Outward shift of the neighbours, defect formation energy and maximum shift of a host atom of point defects in crystals that contain indium

This table records the calculated outward shift of the neighbours, defect formation energy and maximum shift of a host atom for 12 point defects in crystals that contain indium. All calculations were done with PET-OMat-S in UPET 0.3.1.

| crystal | crystal structure | defect | mean outward shift of neighbours (Å) | defect formation energy (eV) | max. shift of a host atom (Å) |
|---|---|---|---|---|---|
| Al2GaInO6 | R3 | Ga vacancy, cell of 39 atoms | 0.2 | 8.540 | 0.3 |
| AlGa6InN8 | P-42m | Ga vacancy (site 1 of 3), cell of 31 atoms | 0.3 | 6.930 | 0.3 |
| Ti4AlInC2 | P-6m2 | Ti vacancy (site 2 of 2), cell of 31 atoms | 0.1 | 4.633 | 0.1 |
| InAgO2 | R-3m | Ag-on-In antisite, cell of 28 atoms | 0.1 | 4.412 | 0.1 |
| KInTe2 | I4/mcm | In vacancy, cell of 31 atoms | 0.5 | 3.393 | 0.6 |
| Ca4In4SbAs3 | R3m | Sb-on-Ca antisite (site 1 of 2), cell of 24 atoms | 0.0 | 2.562 | 0.2 |
| AlIn2Sb3 | P3m1 | Al vacancy, cell of 23 atoms | −0.2 | 2.072 | 0.6 |
| GaIn3As2P2 | Amm2 | As-on-In antisite (site 1 of 2), cell of 32 atoms | 0.0 | 1.414 | 0.1 |
| LaInCu2 | Heusler | La vacancy, cell of 31 atoms | −0.8 | 1.175 | 0.8 |
| KInSn | half-Heusler | Sn-on-In antisite, cell of 24 atoms | 0.0 | −0.133 | 0.1 |
| Sc2AlIn2N5 | R3m | Al-on-In antisite (site 1 of 2), cell of 40 atoms | −0.1 | −2.272 | 0.2 |
| ScIn2Cu3O6 | C2/m | Sc-on-In antisite, cell of 36 atoms | −0.1 | −4.913 | 0.1 |

The defect formation energy ranged from −4.913 eV for the Sc-on-In antisite in ScIn2Cu3O6 to 8.540 eV for the Ga vacancy in Al2GaInO6, so these two crystals had the lowest and the highest defect formation energy in the set. A higher defect formation energy tended to go with a larger outward shift of the neighbours in this set. The Al vacancy in AlIn2Sb3 did not follow this tendency. Its defect formation energy was higher than that of the Sn-on-In antisite in KInSn (2.072 eV against −0.133 eV), yet its outward shift of the neighbours was smaller, at −0.2 Å against 0.0 Å. A further deviation appeared when the La vacancy in LaInCu2 was compared with the Sc-on-In antisite in ScIn2Cu3O6. The outward shift of the neighbours of the La vacancy in LaInCu2 came out smaller (−0.8 Å against −0.1 Å), although the La vacancy in LaInCu2 had the higher defect formation energy (1.175 eV against −4.913 eV). A mean defect formation energy of 5.628 eV was found for the 3 crystals that contain gallium, and one of 1.214 eV for all others.

All defects were treated as neutral. Their energies were taken relative to the pure elements, with which the atoms were exchanged.